For this table I ran SevenNet 0.13.0 with SevenNet-l3i5 on 7 crystals that contain magnesium and took their mean nearest-neighbour distances from the output. The column with the mean atomic mass is taken from the formula, not from the calculations.

| crystal | mean atomic mass (u) | mean nearest-neighbour distance (Å) |
|---|---|---|
| Y4MgScIr2 (R-3m) | 101.2 | 3.060 |
| MgZn3Te4 (P-43m) | 91.4 | 2.703 |
| MgCd2Se3 (Imm2) | 81.0 | 2.632 |
| Mg2GeSe2O2 (Cm) | 44.5 | 2.019 |
| MgCoO2 (Pmmm) | 28.8 | 2.103 |
| Mg3CdF8 (Amm2) | 28.1 | 2.030 |
| MgTi2O5 (Cmcm) | 25.0 | 1.903 |

I see a general trend: a larger mean nearest-neighbour distance usually comes with a higher mean atomic mass. Compare MgCoO2 with Mg2GeSe2O2. The mean nearest-neighbour distance of MgCoO2 is 2.103 Å, that of Mg2GeSe2O2 2.019 Å, but the mean atomic mass of MgCoO2, 28.8 u, is lower than that of Mg2GeSe2O2, 44.5 u. I get the largest mean nearest-neighbour distance for Y4MgScIr2 (3.060 Å) and the smallest mean nearest-neighbour distance for MgTi2O5 (1.903 Å).